### Calculated minimum direct gap and formation energy for crystals that contain carbon

This table gives calculated values of the minimum direct gap and formation energy for 11 crystals that contain carbon, obtained with PBE+D3(BJ) in CP2K.

```
crystal,structure,minimum direct gap (eV),formation energy (eV/atom)
CsLuC2O6,C2/c,4.60,-2.1546
LiAlH2CO5,Imma,5.13,-1.8580
SiC,R3m,3.43,-0.3305
Si5GeC6,P31m,2.42,-0.2040
Si5SnC6,P31m,2.51,-0.0988
Si5PbC6,P31m,2.64,0.0320
Si4SnC5,P3m1,2.66,0.0422
GeSnCO,R3m,1.58,0.0511
SnC,wurtzite,1.48,0.8113
SnC,zinc blende,1.36,0.8142
SnC,P6_3/mmc,1.05,1.4444
```

The formation energy is highest for SnC (P6_3/mmc) (1.4444 eV/atom) and lowest for CsLuC2O6 (−2.1546 eV/atom). In most of the table, where the minimum direct gap is larger, the formation energy is lower. The tendency does not hold for Si4SnC5 and Si5GeC6. The minimum direct gap of Si4SnC5, 2.66 eV, is larger than that of Si5GeC6, 2.42 eV, but its formation energy, 0.0422 eV/atom, is higher than the −0.2040 eV/atom of Si5GeC6.